Table of maximum atomic spin moment and band gap on the k-point mesh for crystals that contain sodium

This log entry collects the maximum atomic spin moment and band gap on the k-point mesh of 9 crystals that contain sodium, calculated at the r2SCAN level in VASP. Structures were relaxed beforehand with PBE+U. Zero stands for any gap under 0.1 eV. The mean atomic mass is not a calculated result but follows directly from the formula.

```
crystal	max. spin moment of an atom (μB)	mean atomic mass (u)	gap on the k-point mesh (eV)
NaMnHg2F7 (Imma)	4.64	56	0.49
Na8Fe2Ag6O9 (P-3)	3.92	43	0.19
Na3CrF7 (Cm)	2.05	23	1.89
Na3Mn2PdO6 (C2/m)	4.10	32	0.00
KNaFe2F7 (Imm2)	4.17	28	0.00
Na2Cr3GaO8 (C2/c)	2.85	29	0.19
Na6Co2O5 (P4_2/mnm)	2.43	26	1.47
NaLi3V2F12 (P1)	0.96	21	0.80
NaCaNi2F7 (Imma)	1.76	28	3.07
```

Crystals with a larger band gap on the k-point mesh tend to have a smaller maximum atomic spin moment, though not in every case. An exception is NaMnHg2F7 against Na3Mn2PdO6. Its band gap on the k-point mesh is larger (0.49 eV against 0.00 eV), yet its maximum atomic spin moment is larger (4.64 μB against 4.10 μB).